Calculated mean nearest-neighbour distance and work function of films with (010) faces that contain silicon

For 9 films with (010) faces that contain silicon, the table reports mean nearest-neighbour distance and work function as obtained from calculations with PBE. These calculations were carried out in the unnamed plane-wave code.

```
crystal             crystal structure                     film  mean nearest-neighbour distance (Å)  work function (eV)
PtSi2SnC2(010)                   Imm2                    8.1 Å                                1.982                4.97
Ni2PtIrSi2Ge2(010)                  –  12 Å, Ir at the surface                                2.357                4.76
Ni3PdSi4(010)                  P2_1/m                    6.8 Å                                2.267                4.65
W2MoSi6(010)                     Fmmm                    7.9 Å                                2.549                4.48
Nb3WSi8(010)                     Immm                    4.1 Å                                2.504                4.41
Ti2CuSi(010)                        –   7 Å, Cu at the surface                                2.464                4.00
TiSi(010)                        Cmmm                   12.6 Å                                2.642                3.58
HfTiSi2(010)                        –   8 Å, Hf at the surface                                2.640                3.55
Ba3Al2Si2(010)                      –  10 Å, Ba at the surface                                2.882                2.74
```

The data show a tendency for the mean nearest-neighbour distance and the work function to move in opposite directions. A crystal with a larger mean nearest-neighbour distance mostly has a smaller work function. A counterexample is found in W2MoSi6(010) and Ti2CuSi(010). With 2.549 Å against 2.464 Å, W2MoSi6(010) has the larger mean nearest-neighbour distance. With 4.48 eV against 4.00 eV, its work function is still larger than that of Ti2CuSi(010). A mean work function of 3.71 eV is found for the 3 crystals that contain titanium. The other crystals give a mean of 4.33 eV. The work function ranges from 2.74 eV for Ba3Al2Si2(010) to 4.97 eV for PtSi2SnC2(010).